**Tabulated elastic constant C33, elastic constant C12, mean nearest-neighbour distance and elastic constant C13 of crystals of space group P-6m2 that contain phosphorus**

For 13 crystals of space group P-6m2 that contain phosphorus, the elastic constant C33, elastic constant C12, mean nearest-neighbour distance and elastic constant C13 were calculated with PET-OMAD-S in UPET 0.3.1. The values are collected in the following table.

| crystal | C33 (GPa) | C12 (GPa) | mean nearest-neighbour distance (Å) | C13 (GPa) |
|---|---|---|---|---|
| Mo2AsP | 407.70 | 119 | 2.4614 | 165.01 |
| TaNb2P3 | 371.89 | 110 | 2.5213 | 151.56 |
| TaNb4P5 | 362.72 | 108 | 2.5227 | 148.69 |
| Zn2PI | 123.72 | 100 | 2.6169 | 31.22 |
| Al4P2S3 | 148.81 | 85 | 2.3952 | 31.29 |
| Sc2Cd2P2C | 216.66 | 81 | 2.3843 | 45.30 |
| Al4SbPS3 | 113.60 | 73 | 2.4494 | 38.84 |
| In2SbP3 | 166.38 | 61 | 2.7570 | 50.69 |
| Zn3InAs2P | 104.17 | 55 | 2.4697 | 47.13 |
| Cd4P2Se | 64.37 | 53 | 2.4973 | 21.51 |
| La2Be3P4 | 114.24 | 33 | 2.2866 | 39.91 |
| K2Be2AsP | 67.92 | 25 | 2.5725 | 8.57 |
| RbBa2PCl2 | 52.54 | 21 | 3.2071 | 10.31 |

The values in the table reveal no clear connection between mean nearest-neighbour distance and elastic constant C33. Among these crystals, RbBa2PCl2 has the largest mean nearest-neighbour distance, at 3.2071 Å, and La2Be3P4 the smallest, at 2.2866 Å. With a mean nearest-neighbour distance of 2.4614 Å for Mo2AsP and 2.4494 Å for Al4SbPS3, the two crystals are almost equal in this respect. Their elastic constant C33, however, is 407.70 GPa and 113.60 GPa.